Using VASP 6.6.1 with PBE, we computed the Young's modulus, transverse speed of sound and elastic constant C11 for a set of 16 crystals of three elements, listed in the table that follows.

| crystal | structure | Young's modulus (GPa) | transverse speed of sound (km/s) | C11 (GPa) |
|---|---|---|---|---|
| RbPbBr3 | cubic perovskite | 19.68 | 1.34 | 43.66 |
| RbSnBr3 | cubic perovskite | 21.00 | 1.48 | 44.02 |
| Rb2SiF6 | Fm-3m | 20.77 | 1.56 | 28.59 |
| ZnCdSe2 | I-42d | 53.61 | 1.96 | 68.35 |
| MgCd2S3 | P6_3mc | 47.96 | 2.16 | 79.47 |
| MgSnTe2 | P4/mmm | 64.19 | 2.16 | 76.86 |
| LuYO3 | P-3m1 | 116.52 | 2.33 | 251.35 |
| Ga3SbAs2 | I-4m2 | 86.07 | 2.60 | 106.20 |
| LiInO2 | R-3m | 105.71 | 2.67 | 224.23 |
| LiScF4 | R-3m | 63.33 | 2.77 | 136.79 |
| Li6CdO4 | P4_2/nmc | 84.14 | 3.13 | 125.56 |
| YGa2N3 | P-3m1 | 192.09 | 3.34 | 321.92 |
| Ta2NbN3 | P-62c | 447.10 | 3.87 | 516.20 |
| Sc3SnC | Pm-3m | 193.13 | 4.15 | 222.47 |
| HfTi2N3 | I4/mmm | 416.95 | 4.49 | 503.92 |
| YSc2N3 | P-3m1 | 327.87 | 5.31 | 363.23 |

- Among these crystals, Ta2NbN3 has the highest Young's modulus, at 447.10 GPa, while RbPbBr3 has the lowest Young's modulus, at 19.68 GPa.
- Sorting the table by elastic constant C11 shows that the Young's modulus mostly increases along with it, in the sense that a higher elastic constant C11 tends to go with a higher Young's modulus.
- An exception to this trend shows up with LuYO3 and Sc3SnC. Although LuYO3 has the higher elastic constant C11 of the two (251.35 GPa against 222.47 GPa), its Young's modulus is lower, at 116.52 GPa against 193.13 GPa.
- For the 4 entries that contain nitrogen, the mean Young's modulus comes to 346.00 GPa, while the remaining crystals average 73.01 GPa.